The table lists the lattice parameter a, minimum direct gap and elastic constant C13 of 8 crystals of space group P3m1, calculated with r2SCAN+rVV10 in VASP.

\begin{tabular}{lrrr}
\hline
crystal & a (Å) & minimum direct gap (eV) & C13 (GPa) \\
\hline
PbI2 & 4.5692 & 2.60 & 9 \\
Al3P2N & 3.6023 & 0.56 & 60 \\
MgCdHgS3 & 4.1077 & 1.10 & 45 \\
PbBr2 & 4.4142 & 2.89 & 12 \\
MgCdHgSe3 & 4.2968 & 0.63 & 37 \\
Ga3AsP2 & 3.8941 & 1.72 & 39 \\
PtSnS4 & 3.5956 & 1.75 & 16 \\
Cd4Se3S & 4.2814 & 1.09 & 42 \\
\hline
\end{tabular}

- The elastic constant C13 ranges from 9 GPa for PbI2 to 60 GPa for Al3P2N.
- Crystals with a higher elastic constant C13 tend to have a smaller minimum direct gap, although not without exception.
- MgCdHgS3 and MgCdHgSe3 do not follow this trend. MgCdHgS3 has the higher elastic constant C13 (45 GPa against 37 GPa), but its minimum direct gap is larger (1.10 eV against 0.63 eV).